The change in volume per atom, maximum gap near the Fermi level and distance to the site's neighbours of 9 point defects in crystals that contain oxygen, calculated at the r2SCAN level with VASP, are listed in the table.

```
crystal	crystal structure	defect	change in volume (%)	max. gap near the Fermi level (eV)	mean distance to neighbours (Å)
Na2Ta4O11	R-3c	Li-doped, cell of 34 atoms	0.069	3.929	2.5413
BaWO4	I4_1/a	V-doped, cell of 24 atoms	-0.639	3.804	1.7206
BaSrO2	P-6m2	Cl-doped, cell of 36 atoms	3.083	3.153	2.9090
Zr2HfTiO8	I-4	Sb-doped, cell of 48 atoms	1.126	2.586	2.0153
WO3	P-42_1m	12.5% Bi	2.441	1.735	2.0399
GeSn3O8	Cmmm	V-doped, cell of 24 atoms	-2.457	1.026	1.9566
MgZnO2	P3m1	16.7% Cl	12.475	0.854	2.6175
ZnCdO2	R3m	F-doped, cell of 28 atoms	0.856	0.305	2.2589
Ca3GeO	Pm-3m	Se-doped, cell of 40 atoms	5.813	0.277	2.6032
```

With 2.9090 Å, the distance to the site's neighbours of Cl-doped BaSrO2 is the largest in the set. The smallest distance to the site's neighbours, 1.7206 Å, is calculated for V-doped BaWO4. In most cases, the change in volume per atom is larger where the distance to the site's neighbours is larger. One counterexample is found in Li-doped Na2Ta4O11, whose distance to the site's neighbours is larger than that of Sb-doped Zr2HfTiO8 (2.5413 Å against 2.0153 Å) while its change in volume per atom is smaller (0.069 % against 1.126 %). Although the distances to the site's neighbours of MgZnO2 with 16.7% Cl and Se-doped Ca3GeO are almost equal, at 2.6175 Å and 2.6032 Å, their changes in volume per atom differ markedly, at 12.475 % and 5.813 %.